Young's modulus, maximum zone-centre phonon frequency without LO shift, transverse speed of sound and Poisson's ratio of crystals that contain aluminium

We now look at 9 crystals that contain aluminium. Their Young's modulus, maximum zone-centre phonon frequency without LO shift, transverse speed of sound and Poisson's ratio, as given below, come from PET-OMAD-S calculations carried out in UPET.

| crystal | structure | Young's modulus (GPa) | max. phonon at Γ, no LO shift (cm⁻¹) | transverse speed of sound (km/s) | Poisson's ratio |
|---|---|---|---|---|---|
| GaAlN2 | R-3m | 395.9 | 665 | 5.23 | 0.24 |
| Nb5Al2C3 | R-3m | 273.6 | 636 | 4.06 | 0.24 |
| AlGaS3 | C2/m | 106.0 | 400 | 3.49 | 0.27 |
| Al2CdSe4 | spinel | 70.8 | 368 | 2.30 | 0.33 |
| GaAl3As4 | Pm | 90.5 | 354 | 2.94 | 0.28 |
| AlGaRu2 | P4/mmm | 247.0 | 326 | 3.18 | 0.30 |
| Al2In2Sb3As | Pmm2 | 61.2 | 322 | 2.18 | 0.29 |
| Ta3Al2W3 | R32 | 240.4 | 313 | 2.49 | 0.30 |
| Ta6AlPt | Pm-3 | 226.7 | 286 | 2.33 | 0.31 |

Among these crystals, GaAlN2 has the highest maximum zone-centre phonon frequency without LO shift, at 665 cm⁻¹, and Ta6AlPt the lowest maximum zone-centre phonon frequency without LO shift, at 286 cm⁻¹. Crystals with a higher maximum zone-centre phonon frequency without LO shift mostly have a higher transverse speed of sound as well, although this is a tendency rather than a strict rule. Not every pair follows this. Although Al2CdSe4 has a higher maximum zone-centre phonon frequency without LO shift than AlGaRu2 (368 cm⁻¹ against 326 cm⁻¹), its transverse speed of sound is lower (2.30 km/s against 3.18 km/s).